For 8 crystals of space group P3m1 that contain carbon, we calculated the density and lattice parameter a with r2SCAN in the unnamed plane-wave code, and the results are listed in the table.

| crystal | density (g/cm³) | a (Å) |
|---|---|---|
| ZrSi7C8 | 3.62 | 3.13 |
| Si3GeSnC3 | 4.61 | 3.39 |
| TaW2Mo2C5 | 12.56 | 2.93 |
| TaCr3CN3 | 9.15 | 2.78 |
| Ti3Nb3C4 | 6.09 | 3.12 |
| Si2GeC | 3.84 | 3.46 |
| ZrV2CN2 | 6.50 | 3.05 |
| ZrTa3Al2C2 | 9.91 | 3.12 |

A larger lattice parameter a usually goes with a lower density in this table. This is a tendency, and it has exceptions. The tendency does not hold everywhere. Take ZrTa3Al2C2 and ZrV2CN2: ZrTa3Al2C2 has the larger lattice parameter a, 3.12 Å against 3.05 Å, but its density of 9.91 g/cm³ is higher than the 6.50 g/cm³ of ZrV2CN2. The largest lattice parameter a in the table belongs to Si2GeC, at 3.46 Å, and the smallest to TaCr3CN3, at 2.78 Å.